**Crystals of space group Pmm2 and their minimum optical phonon frequency, maximum zone-centre phonon frequency without LO shift, density and volume per atom**

The table below gives the minimum optical phonon frequency, maximum zone-centre phonon frequency without LO shift, density and volume per atom of 9 crystals of space group Pmm2. All values come from MACE-MPA-0 calculations carried out in MACE.

| crystal | min. optical phonon at Γ (cm⁻¹) | max. phonon at Γ, no LO shift (cm⁻¹) | density (g/cm³) | volume per atom (Å³) |
|---|---|---|---|---|
| CoPtAsP | -60.55 | 295.8 | 9.91 | 15.1 |
| Ag5PdSn2 | 39.42 | 139.2 | 9.70 | 18.9 |
| ZrHfTi2N4 | 124.53 | 599.2 | 8.16 | 10.7 |
| Mg2HfTiO6 | 40.90 | 862.6 | 4.35 | 14.2 |
| Ti2AlAuO6 | -154.98 | 940.7 | 4.81 | 14.4 |
| RbYTeO | 24.43 | 360.9 | 3.86 | 34.2 |
| FeCo2Ni4Au | 101.60 | 240.3 | 10.44 | 12.0 |
| Ba3Sn4PbO12 | -80.98 | 681.8 | 7.37 | 14.5 |
| Fe2CoNi4Pt | 115.40 | 248.9 | 10.48 | 11.9 |

Crystals with a higher maximum zone-centre phonon frequency without LO shift mostly have a lower density. One exception concerns Ti2AlAuO6 and RbYTeO: Ti2AlAuO6 has the higher maximum zone-centre phonon frequency without LO shift, 940.7 cm⁻¹ compared with 360.9 cm⁻¹, but its density, 4.81 g/cm³, is higher than the 3.86 g/cm³ of RbYTeO. Ti2AlAuO6 shows the highest maximum zone-centre phonon frequency without LO shift in the table (940.7 cm⁻¹), while Ag5PdSn2 shows the lowest (139.2 cm⁻¹). In the table, a negative frequency denotes an imaginary one, and an imaginary frequency indicates that the structure is not stable in this form.